Here are 12 carbon interstitials. For each one we give the density of states near the Fermi level and maximum shift of a host atom, calculated with PBEsol in VASP.

| crystal | crystal structure | defect | DOS within 0.4 eV of the Fermi level (states/eV per atom) | max. shift of a host atom (Å) |
|---|---|---|---|---|
| TiNb4CN4 | C2/m | C interstitial, cell of 31 atoms | 0.380 | 1.309 |
| WMoN2 | P3m1 | C interstitial, cell of 37 atoms | 0.496 | 1.150 |
| AlCuIr | Pmmm | C interstitial, cell of 25 atoms | 0.321 | 1.128 |
| InNi2CuSb | P3m1 | C interstitial, cell of 31 atoms | 0.354 | 0.918 |
| MoN | P6_3/mmc | C interstitial, cell of 33 atoms | 0.362 | 0.835 |
| ZrTaN2 | P-6m2 | C interstitial, cell of 37 atoms | 0.341 | 0.731 |
| WMo3N4 | P-3m1 | C interstitial, cell of 33 atoms | 0.388 | 0.566 |
| LaC2 | I4/mmm | C interstitial, cell of 25 atoms | 0.338 | 0.515 |
| HfNi5 | F-43m | C interstitial, cell of 25 atoms | 0.940 | 0.415 |
| LaZnPd2 | P6_3/mmc | C interstitial, cell of 33 atoms | 0.453 | 0.371 |
| WSi2 | Immm | C interstitial, −0.5% biaxial strain in the (100) plane, cell of 28 atoms | 0.160 | 0.234 |
| TaNbMoP3 | P3m1 | C interstitial, +1% biaxial strain in the (0001) plane, cell of 25 atoms | 0.401 | 0.122 |

The C interstitial in TiNb4CN4 has the largest maximum shift of a host atom in the table, at 1.309 Å. The C interstitial in TaNbMoP3 has the smallest maximum shift of a host atom, at 0.122 Å. In this table, the density of states near the Fermi level and the maximum shift of a host atom show no clear relation. Among the crystals that contain nitrogen, 5 in all, the mean maximum shift of a host atom is 0.918 Å. Among the others it is 0.529 Å.